## Survey of maximum atomic spin moments across crystals of three elements

The table below lists the maximum atomic spin moments of 13 crystals of three elements, calculated with r2SCAN in the unnamed plane-wave code. Structural relaxation was carried out beforehand with a different method, PBEsol. Unlike the other columns, the mean atomic mass is not a result of the calculations but is obtained from the formula of each crystal.

```
crystal,structure,mean atomic mass (u),max. spin moment of an atom (μB)
Mn2CrTe3,C2/m,90.78,4.14
HoAgS2,I4_1/amd,84.23,3.87
MnNi2Pd,Pmmm,69.69,3.55
Ga2FeS4,P-42m,46.22,3.20
Fe5Ni4Pt3,Pm,91.60,3.18
Fe2CoNi,P4/mmm,57.33,3.04
Nd2NiO4,Fmmm,58.74,2.90
Mn2Fe2Co,C2/m,56.10,2.54
Co8PdRu,P2/c,67.90,2.02
VFeGe,P-62m,59.81,1.87
NiCO3,R-3c,23.74,1.68
NbVO4,P2_1/c,34.64,1.42
Co8Si7Ge,Cm,46.29,0.55
```

The largest maximum atomic spin moment in the table belongs to Mn2CrTe3, with 4.14 μB. At the other end of the range lies Co8Si7Ge, with 0.55 μB. For most pairs of crystals in the table, the one with the higher mean atomic mass also has the larger maximum atomic spin moment. Co8PdRu and Ga2FeS4 go against this tendency. Co8PdRu has the higher mean atomic mass of the two (67.90 u against 46.22 u). Yet its maximum atomic spin moment is smaller: 2.02 μB against 3.20 μB. Ga2FeS4 and Co8Si7Ge have nearly the same mean atomic mass (46.22 u and 46.29 u), yet their maximum atomic spin moment values differ clearly, at 3.20 μB against 0.55 μB.